### Mean nearest-neighbour distance and work function of films that contain indium

The table below lists the mean nearest-neighbour distance and work function of 10 films that contain indium, all calculated with PBEsol in Quantum ESPRESSO 7.5.

| crystal | crystal structure | film | mean nearest-neighbour distance (Å) | work function (eV) |
|---|---|---|---|---|
| GaInN2(10-10) | R-3m | 3.6 Å | 2.03 | 5.4 |
| Sc2AlIn3N6(100) | – | 10 Å, Al at the surface | 2.11 | 5.1 |
| Sc2AlIn2N5(100) | C2/m | 9.1 Å | 2.11 | 5.1 |
| AlInSbN(11-20) | P3m1 | 5.8 Å | 2.10 | 4.8 |
| InTe(110) | rock salt | 8.7 Å | 2.98 | 4.5 |
| In3W(111) | – | 9 Å, W at the surface | 2.82 | 4.4 |
| TaInS2(11-20) | P-6m2 | 4.9 Å | 2.58 | 4.3 |
| InNi(10-10) | P6/mmm | 7.5 Å | 2.56 | 4.2 |
| Y2In(10-10) | P6_3/mmc | 13.8 Å | 3.11 | 3.6 |
| LiIn(110) | – | 10 Å, Li at the surface | 2.79 | 3.3 |

The work function is largest for GaInN2(10-10) and smallest for LiIn(110), with values of 5.4 eV and 3.3 eV respectively. In general, the work function falls as the mean nearest-neighbour distance rises, though not in every case. InTe(110) and InNi(10-10) run counter to this tendency. InTe(110) has the larger mean nearest-neighbour distance of the two, 2.98 Å against 2.56 Å, but a larger work function, 4.5 eV against 4.2 eV. With mean nearest-neighbour distances of 2.82 Å and 2.79 Å, In3W(111) and LiIn(110) are nearly alike in this respect, but their work functions, 4.4 eV and 3.3 eV, are clearly apart.